Films with (010) faces: electron affinity, ionisation energy and band gap

All 8 films with (010) faces in the table were run with HSE06@PBE in GPAW 26.7.0, and the columns give electron affinity, ionisation energy and band gap. For the structures themselves, a prior relaxation with PBEsol was used.

| crystal | crystal structure | film | electron affinity (eV) | ionisation energy (eV) | band gap (eV) |
|---|---|---|---|---|---|
| Ge5Te4S(010) | Cm | 8.2 Å | 3.791 | 4.83 | 1.04 |
| Si2Sn(010) | Imm2 | 12.3 Å, H-capped | 3.585 | 4.74 | 1.16 |
| Al3Ga2InAs6(010) | Cm | 18.3 Å | 3.988 | 5.48 | 1.50 |
| Si5Ge(010) | Imm2 | 11.6 Å, H-capped | 3.362 | 4.92 | 1.55 |
| Al2In2BAs5(010) | Cm | 4.0 Å | 3.577 | 5.79 | 2.21 |
| BaS2(010) | C2/c | 7.0 Å | 1.800 | 4.03 | 2.23 |
| LiC(010) | Immm | 16.9 Å | 3.182 | 7.18 | 4.00 |
| ZnCl2(010) | Pna2_1 | 7.8 Å | 3.366 | 8.64 | 5.28 |

For BaS2(010) the electron affinity is 1.800 eV, the smallest in the set, whereas Al3Ga2InAs6(010) reaches 3.988 eV, the largest. There is a tendency for band gap and electron affinity to move in opposite directions: where the band gap is larger, the electron affinity is usually smaller. An exception shows up with ZnCl2(010), whose band gap of 5.28 eV is larger than that of BaS2(010) (2.23 eV). Its electron affinity, 3.366 eV, is nonetheless larger than the 1.800 eV of BaS2(010). Similar band gap doesn't guarantee similar electron affinity. For Al2In2BAs5(010) and BaS2(010), the band gap is 2.21 eV and 2.23 eV, while the electron affinity is 3.577 eV and 1.800 eV.